This table gives minimum optical phonon frequency, maximum zone-centre phonon frequency without LO shift and mean nearest-neighbour distance for 15 crystals that contain cobalt, all values calculated with SevenNet-0 in SevenNet 0.13.0.

| crystal | min. optical phonon at Γ (cm⁻¹) | max. phonon at Γ, no LO shift (cm⁻¹) | mean nearest-neighbour distance (Å) |
|---|---|---|---|
| TaNbCo2 (P4/mmm) | 11 | 175.30 | 2.608 |
| TaCo2Ru (P4/mmm) | 74 | 198.13 | 2.618 |
| TiTaCo2 (Pmm2) | 43 | 205.73 | 2.524 |
| MnCoNiPt (Pmmm) | 57 | 207.92 | 2.599 |
| FeCo2Ge (Heusler) | 72 | 213.74 | 2.483 |
| Co3Mo (Cu3Au type) | 138 | 226.21 | 2.543 |
| Mn3Fe2Co3 (R-3m) | 73 | 228.93 | 2.392 |
| V4CoNiPt2 (Pm) | 77 | 245.13 | 2.512 |
| Fe2CoPd (P4/mmm) | 100 | 249.05 | 2.502 |
| FeCo4 (I4/mmm) | 107 | 313.23 | 2.420 |
| K2CoNiO4 (P-3m1) | 51 | 452.87 | 2.190 |
| Co7PtSi4 (Pmm2) | -98 | 457.93 | 2.318 |
| Co3NiC2 (Pm) | 130 | 616.35 | 1.890 |
| CoRePb2O6 (I4/m) | -82 | 665.60 | 2.090 |
| CoB4 (Pnnm) | 93 | 915.82 | 1.765 |

The mean nearest-neighbour distance ranges from 1.765 Å for CoB4 to 2.618 Å for TaCo2Ru. Crystals with a larger mean nearest-neighbour distance generally have a lower maximum zone-centre phonon frequency without LO shift. Although the mean nearest-neighbour distance of V4CoNiPt2 is larger than that of FeCo2Ge (2.512 Å against 2.483 Å), its maximum zone-centre phonon frequency without LO shift is higher (245.13 cm⁻¹ against 213.74 cm⁻¹).

In the table, negative phonon frequencies denote imaginary frequencies, which indicate that the structure is not stable in this form.